**Computed formation energy and Fermi velocity of crystals that contain gold**

I ran PBEsol calculations in GPAW for 11 crystals that contain gold, and the table gives the resulting formation energy and Fermi velocity.

| crystal | formation energy (eV/atom) | mean Fermi velocity (×10⁵ m/s) |
|---|---|---|
| AlAuTe2 (R3m) | -0.1655 | 3.81 |
| AuBiTe2 (R3m) | 0.0016 | 6.67 |
| MgAuSb (half-Heusler) | -0.4586 | 7.05 |
| AuAsPI (Pmm2) | 0.2614 | 7.35 |
| LuInAu2 (Heusler) | -0.7080 | 8.99 |
| LiAlAuPb (F-43m) | -0.0330 | 9.10 |
| Ga3Au (Amm2) | -0.0858 | 10.61 |
| InCuAu (half-Heusler) | 0.0050 | 10.97 |
| CdAu (WC type) | -0.1391 | 11.29 |
| CuAuSn2 (P-3m1) | -0.1545 | 11.35 |
| InAgAu2 (F-43m) | -0.1149 | 13.28 |

In this set of crystals, the Fermi velocity and the formation energy do not appear to be related in any clear way.